Mean nearest-neighbour distance, band gap and ionisation energy across sheets that contain platinum

We now look at 14 sheets that contain platinum. Their mean nearest-neighbour distance, band gap and ionisation energy, as given below, come from PBE calculations carried out in VASP.

```
crystal     mean nearest-neighbour distance (Å)  band gap (eV)  ionisation energy (eV)
PtO2                                       2.05            1.7                    6.99
Pt3Se2S4                                   2.43            1.6                    6.07
PtSn3S8                                    2.49            1.6                    6.49
HfPt2S6                                    2.43            1.6                    6.20
ZrHfPtS6                                   2.47            1.4                    6.35
Pt2TeS3                                    2.45            1.3                    5.72
Zr2PtSe2S4                                 2.49            1.1                    6.04
Hf4PtSe2S8                                 2.52            1.0                    5.89
ZrHf2PtS8                                  2.49            0.9                    6.31
PtTe2                                      2.71            0.7                    4.77
MnPtS4                                     2.36            0.7                    6.17
ZrTiPt2S8                                  2.44            0.6                    6.00
MnPtSe2S2                                  2.42            0.4                    5.63
MnPtSe4                                    2.50            0.3                    5.34
```

For the ionisation energy, the two extremes are PtO2, at 6.99 eV, and PtTe2, at 4.77 eV. Crystals with a larger band gap mostly have a higher ionisation energy as well, although this is a tendency rather than a strict rule. Compare Pt2TeS3 with MnPtS4. Although the band gap of Pt2TeS3 (1.3 eV) is larger than that of MnPtS4 (0.7 eV), the ionisation energy of Pt2TeS3 (5.72 eV) is lower than that of MnPtS4 (6.17 eV).